### Films that contain boron: calculated work function and density of states near the Fermi level

The table below lists the work function and density of states near the Fermi level of 9 films that contain boron. All values were calculated with r2SCAN in GPAW. The crystal structures used here had been relaxed beforehand with PBE.

```
crystal,crystal structure,film,work function (eV),DOS within 0.2 eV of the Fermi level (states/eV per atom)
MnBe3B2(111),–,"11 Å, Mn at the surface",3.595,0.365
Ta2Nb3B5(001),–,"8 Å, Ta at the surface",3.622,0.247
YB4(100),P4/mbm,10.6 Å,3.738,0.225
B3SbP2(110),–,"10 Å, Sb at the surface",4.032,0.142
WB(001),Cmcm,7.8 Å,4.561,0.567
V2B3(001),Cmcm,7.5 Å,4.732,0.367
Be2B(311),antifluorite,11.0 Å,4.869,0.296
MoB2(11-20),R-3m,4.5 Å,4.920,0.300
Co2MoB4(001),Immm,18.6 Å,5.039,0.325
```

For these crystals, the work function and the density of states near the Fermi level appear to vary independently of each other.